Listed below are 6 crystals of space group Pnnm with their refractive index, maximum zone-centre phonon frequency without LO shift and mean nearest-neighbour distance, all calculated with r2SCAN using the unnamed plane-wave code.

<table>
<tr><th>crystal</th><th>long-wavelength refractive index</th><th>max. phonon at Γ, no LO shift (cm⁻¹)</th><th>mean nearest-neighbour distance (Å)</th></tr>
<tr><td>InSe</td><td>3.1</td><td>234.97</td><td>2.6476</td></tr>
<tr><td>InS</td><td>2.8</td><td>338.16</td><td>2.5248</td></tr>
<tr><td>GaSe</td><td>2.7</td><td>297.34</td><td>2.4516</td></tr>
<tr><td>Mg2C3</td><td>2.3</td><td>1753.25</td><td>1.6708</td></tr>
<tr><td>GaS</td><td>2.5</td><td>399.18</td><td>2.3183</td></tr>
<tr><td>AlS</td><td>2.3</td><td>504.89</td><td>2.2952</td></tr>
</table>

In general, the refractive index is higher where the mean nearest-neighbour distance is larger. Down the group, AlS 2.3, GaS 2.5, InS 2.8, the refractive index increases at every step.